# Point defects in crystals that contain molybdenum: calculated maximum shift of a host atom, defect formation energy and maximum gap near the Fermi level

Using PBE+D3(BJ) in VASP, we calculated the maximum shift of a host atom, defect formation energy and maximum gap near the Fermi level of 12 point defects in crystals that contain molybdenum, which the table below summarizes.

```
crystal	crystal structure	defect	max. shift of a host atom (Å)	defect formation energy (eV)	max. gap near the Fermi level (eV)
Mo4TeSe7	Pm	Se vacancy (site 5 of 7), cell of 23 atoms	0.051	3.265	0.202
WMoTeSe3	P3m1	Se vacancy (site 2 of 3), cell of 23 atoms	0.096	3.453	0.280
W3MoS8	P-6m2	S vacancy (site 2 of 4), cell of 47 atoms	0.052	3.454	0.416
WMoTeS3	P3m1	Te-on-S antisite (site 1 of 3), cell of 24 atoms	0.075	1.253	0.445
WMoSe4	P-6m2	Se vacancy (next to 3 W), +0.75% biaxial strain in the (0001) plane, cell of 23 atoms	0.096	3.300	0.495
Mo4TeSe4S3	Cm	Te-on-Se antisite (site 4 of 4), cell of 24 atoms	0.054	0.637	0.604
W2Mo2Se3S5	P3m1	Se-on-S antisite (site 3 of 5), cell of 36 atoms	0.046	0.556	0.645
W2Mo2TeSe7	P3m1	W-on-Mo antisite (next to 3 Se and 3 Te), cell of 36 atoms	0.007	0.486	0.650
WMoSe2S2	P3m1	W-on-Mo antisite, cell of 24 atoms	0.005	0.262	0.740
WMoSeS3	P3m1	S-on-Se antisite, cell of 24 atoms	0.020	-0.555	0.791
WMoS4	P-3m1	W-on-Mo antisite, cell of 48 atoms	0.005	0.161	0.793
W2Mo2SeS7	Pm	W-on-Mo antisite (next to 6 S), cell of 24 atoms	0.006	0.191	0.824
```

Values of the maximum gap near the Fermi level lie between 0.202 eV, for the Se vacancy in Mo4TeSe7, and 0.824 eV, for the W-on-Mo antisite in W2Mo2SeS7. Where the defect formation energy is higher, the maximum gap near the Fermi level is usually smaller. Compared with the Se vacancy in Mo4TeSe7, the S vacancy in W3MoS8 has a higher defect formation energy (3.454 eV against 3.265 eV) but a larger maximum gap near the Fermi level (0.416 eV against 0.202 eV), contrary to the trend. A second exception is found for the W-on-Mo antisite in W2Mo2SeS7 and the S-on-Se antisite in WMoSeS3. The W-on-Mo antisite in W2Mo2SeS7 has the higher defect formation energy of the two (0.191 eV against -0.555 eV), yet its maximum gap near the Fermi level is larger than that of the S-on-Se antisite in WMoSeS3 (0.824 eV against 0.791 eV). The mean maximum gap near the Fermi level is 0.657 eV among the 8 crystals that contain sulfur and 0.407 eV among the rest. The defect formation energy of the Se vacancy in Mo4TeSe7 (3.265 eV) is close to that of the Se vacancy in WMoSe4 (3.300 eV), whereas their maximum gap near the Fermi level differs clearly, 0.202 eV compared with 0.495 eV.